### Films that contain cobalt: density of states near the Fermi level, work function and maximum atomic spin moment

This table lists density of states near the Fermi level, work function and maximum atomic spin moment for 12 films that contain cobalt. All values were calculated with r2SCAN in the unnamed code. The structures used here come from an earlier relaxation with PBEsol.

| crystal | crystal structure | film | DOS within 0.2 eV of the Fermi level (states/eV per atom) | work function (eV) | max. spin moment of an atom (μB) |
|---|---|---|---|---|---|
| La2Co3(110) | Cmce | 8.5 Å | 0.83 | 3.008 | 1.6 |
| MgCo2(10-10) | P6_3/mmc | 12.3 Å | 0.67 | 3.748 | 1.9 |
| Mn2Fe2Co(100) | C2/m | 11.5 Å | 0.80 | 4.083 | 3.5 |
| ThCo2Si2(100) | I4/mmm | 8.0 Å | 0.51 | 4.093 | 0.0 |
| CoCuAg(11-20) | P3m1 | 6.6 Å | 0.47 | 4.227 | 2.0 |
| FeCo2(11-20) | P-6m2 | 3.7 Å | 0.70 | 4.250 | 3.1 |
| CoAg(11-20) | WC type | 6.7 Å | 0.55 | 4.327 | 2.0 |
| CoCu2Ag(11-20) | P-6m2 | 6.5 Å | 0.44 | 4.362 | 2.0 |
| CoCu(11-20) | WC type | 4.9 Å | 0.53 | 4.439 | 2.1 |
| CoNiPd(11-20) | P3m1 | 5.2 Å | 0.86 | 4.447 | 2.2 |
| MnFe2Co(110) | P4mm | 3.9 Å | 0.69 | 4.467 | 3.7 |
| MnCo2Si(110) | – | 8 Å, Co at the surface | 0.47 | 4.626 | 3.6 |

Where the work function is larger, the maximum atomic spin moment is usually larger too. CoCu2Ag(11-20) and Mn2Fe2Co(100) are one exception to this. The work function of CoCu2Ag(11-20) is larger (4.362 eV against 4.083 eV). Its maximum atomic spin moment is smaller (2.0 μB against 3.5 μB). Compare Mn2Fe2Co(100) with ThCo2Si2(100). Their work functions nearly match, at 4.083 eV and 4.093 eV. Their maximum atomic spin moments do not, at 3.5 μB and 0.0 μB. The maximum atomic spin moment ranges from 0.0 μB for ThCo2Si2(100) to 3.7 μB for MnFe2Co(110).